**Point defects in crystals that contain cobalt: calculated maximum atomic spin moment, density of states near the Fermi level and maximum shift of a host atom**

The table lists the maximum atomic spin moment, density of states near the Fermi level and maximum shift of a host atom of 8 point defects in crystals that contain cobalt, calculated with LDA in VASP.

| crystal | crystal structure | defect | max. spin moment of an atom (μB) | DOS within 0.4 eV of the Fermi level (states/eV per atom) | max. shift of a host atom (Å) |
|---|---|---|---|---|---|
| MnCo2Si | Heusler | Co vacancy, cell of 31 atoms | 2.888 | 0.5 | 0.1 |
| TiMnCo2 | Heusler | Ti-on-Mn antisite, cell of 32 atoms | 2.787 | 0.8 | 0.1 |
| Fe3Co2Ni | P4/mmm | Fe-on-Co antisite, cell of 24 atoms | 2.536 | 1.2 | 0.0 |
| CoNiCu | P3m1 | Cu-on-Co antisite, cell of 27 atoms | 1.448 | 1.1 | 0.0 |
| CoIrRu | P3m1 | Ru vacancy, cell of 26 atoms | 0.924 | 1.3 | 0.1 |
| Al2CoCu | P4/mmm | Co-on-Al antisite, cell of 32 atoms | 0.769 | 0.5 | 0.1 |
| TaCo3CuW | R3m | Co-on-Ta antisite, cell of 24 atoms | 0.694 | 1.3 | 0.3 |
| NbAlCo6 | P4/mmm | Al-on-Nb antisite, cell of 32 atoms | 0.622 | 1.4 | 0.0 |

The maximum atomic spin moment tends to fall as the density of states near the Fermi level rises across the table. The tendency does not hold for the Fe-on-Co antisite in Fe3Co2Ni and the Co-on-Al antisite in Al2CoCu. Although the Fe-on-Co antisite in Fe3Co2Ni has a higher density of states near the Fermi level, 1.2 states/eV per atom against 0.5 states/eV per atom, its maximum atomic spin moment of 2.536 μB is larger than the 0.769 μB of the Co-on-Al antisite in Al2CoCu. The 3 crystals that contain copper have a mean maximum atomic spin moment of 0.970 μB. The others have a mean maximum atomic spin moment of 1.951 μB.